## Table of maximum zone-centre phonon frequency without LO shift, minimum optical phonon frequency, volume per atom and minimum direct gap for crystals of two elements

This entry collects maximum zone-centre phonon frequency without LO shift, minimum optical phonon frequency, volume per atom and minimum direct gap of 6 crystals of two elements, each obtained with r2SCAN in GPAW.

<table>
<tr><th>crystal</th><th>max. phonon at Γ, no LO shift (cm⁻¹)</th><th>min. optical phonon at Γ (cm⁻¹)</th><th>volume per atom (Å³)</th><th>minimum direct gap (eV)</th></tr>
<tr><td>NaAs3 (R-3m)</td><td>400.82</td><td>-32</td><td>35.19</td><td>0.434</td></tr>
<tr><td>MgS (wurtzite)</td><td>340.37</td><td>92</td><td>22.71</td><td>4.144</td></tr>
<tr><td>SiGe5 (Imm2)</td><td>396.98</td><td>85</td><td>22.39</td><td>0.908</td></tr>
<tr><td>SiGe5 (P-3m1)</td><td>400.91</td><td>43</td><td>22.38</td><td>0.228</td></tr>
<tr><td>Si7Ge (Pm)</td><td>506.50</td><td>90</td><td>20.51</td><td>0.602</td></tr>
<tr><td>MgC2 (C2/c)</td><td>1941.17</td><td>94</td><td>12.16</td><td>3.985</td></tr>
</table>

The minimum direct gap of MgS, 4.144 eV, is the largest minimum direct gap listed, while that of SiGe5 (P-3m1), 0.228 eV, is the smallest minimum direct gap. A larger minimum direct gap generally goes with a higher minimum optical phonon frequency across these crystals. Compare NaAs3 with SiGe5 (P-3m1): the minimum direct gap is 0.434 eV against 0.228 eV, while the minimum optical phonon frequency is -32 cm⁻¹ against 43 cm⁻¹, so the minimum optical phonon frequency of NaAs3 is lower despite its larger minimum direct gap. Where the phonon table shows a negative frequency, the frequency is imaginary. This indicates that the crystal is not stable in the listed structure.